This exercise uses calculated data for 6 crystals that contain arsenic. The table gives Debye temperature, bulk modulus and elastic constant C44, obtained with PET-MAD-S 1.6 in UPET 0.3.1.

| crystal | structure | elastic Debye temperature (K) | bulk modulus (GPa) | C44 (GPa) |
|---|---|---|---|---|
| Ga3As2P | P3m1 | 349 | 67.42 | 38 |
| BaHfBiAs | R3m | 227 | 55.54 | 50 |
| Nb5MoAs3C3 | P3m1 | 471 | 200.02 | 105 |
| Ga5Sb4As | I-4m2 | 265 | 51.82 | 42 |
| CdGeAs2 | I-42d | 263 | 61.43 | 39 |
| ZnSnAs2 | I-42d | 275 | 57.60 | 44 |

Look at the column for the bulk modulus. Its largest entry, 200.02 GPa, is that of Nb5MoAs3C3. Its smallest entry, 51.82 GPa, is that of Ga5Sb4As. A tendency appears when we sort by the bulk modulus. As the bulk modulus becomes higher, the Debye temperature mostly becomes higher. An example against the trend is BaHfBiAs compared with Ga5Sb4As. With 55.54 GPa against 51.82 GPa, BaHfBiAs has the higher bulk modulus. Its Debye temperature, however, is lower: 227 K against 265 K.